Properties of crystals of space group R-3m: degree of spin polarisation near the Fermi level, density of states near the Fermi level and net spin moment per atom

For each of 13 crystals of space group R-3m, the table records the degree of spin polarisation near the Fermi level, density of states near the Fermi level and net spin moment per atom as calculated with optB88-vdW in SIESTA. The crystal structures had previously been relaxed with PBE.

| crystal | degree of spin polarisation (%) | DOS within 0.2 eV of the Fermi level (states/eV per atom) | net moment per atom (μB) |
|---|---|---|---|
| CoAg | 73.6 | 1.1 | 0.854 |
| Al2FeB6 | 68.9 | 0.2 | 0.220 |
| NiPt | 66.6 | 1.5 | 0.502 |
| NiAu | 66.0 | 1.3 | 0.200 |
| Co3Cu3Sn2 | 61.6 | 1.1 | 0.431 |
| FeAu4 | 53.5 | 0.6 | 0.600 |
| Y4MgScFe2 | 44.5 | 1.6 | 0.309 |
| Ni3Ir | 40.6 | 1.8 | 0.556 |
| FeCu4 | 37.0 | 0.5 | 0.510 |
| La2Al3Fe | 27.5 | 0.9 | 0.370 |
| Y2Al3Fe | 25.9 | 0.9 | 0.337 |
| FePd4 | 23.6 | 1.2 | 0.787 |
| Sc2Al3Fe | 19.0 | 0.9 | 0.237 |

At one end of the range stands CoAg, with a net spin moment per atom of 0.854 μB. At the other stands NiAu, with 0.200 μB. Across the table, the net spin moment per atom does not follow the density of states near the Fermi level in any evident way.